This table lists the mean nearest-neighbour distance, band gap and formation energy of 9 crystals of space group Pmn2_1. All values were calculated with WC in SIESTA 5.4.2.

| crystal | mean nearest-neighbour distance (Å) | band gap (eV) | formation energy (eV/atom) |
|---|---|---|---|
| GaBPN | 1.775 | 0.93 | −0.561 |
| AlCuTe2 | 2.568 | 0.16 | −0.169 |
| K2Na2AsCl | 3.024 | 0.00 | −0.948 |
| Zn3MoN4 | 1.928 | 2.11 | −0.451 |
| NiPdB | 2.006 | 0.00 | −0.176 |
| ZnNiB | 2.063 | 0.00 | 0.009 |
| WSnO5 | 1.899 | 0.79 | −1.785 |
| NiPtSi2 | 2.354 | 0.00 | −0.596 |
| AlCuS2 | 2.234 | 0.37 | −0.773 |

Compare the band gap with the mean nearest-neighbour distance. On the whole, a larger band gap comes with a smaller mean nearest-neighbour distance. AlCuTe2 and NiPdB break the pattern. AlCuTe2 has the larger band gap, at 0.16 eV against 0.00 eV. Its mean nearest-neighbour distance, 2.568 Å, is larger than the 2.006 Å of NiPdB. Of all crystals here, K2Na2AsCl has the largest mean nearest-neighbour distance: 3.024 Å. GaBPN has the smallest mean nearest-neighbour distance: 1.775 Å.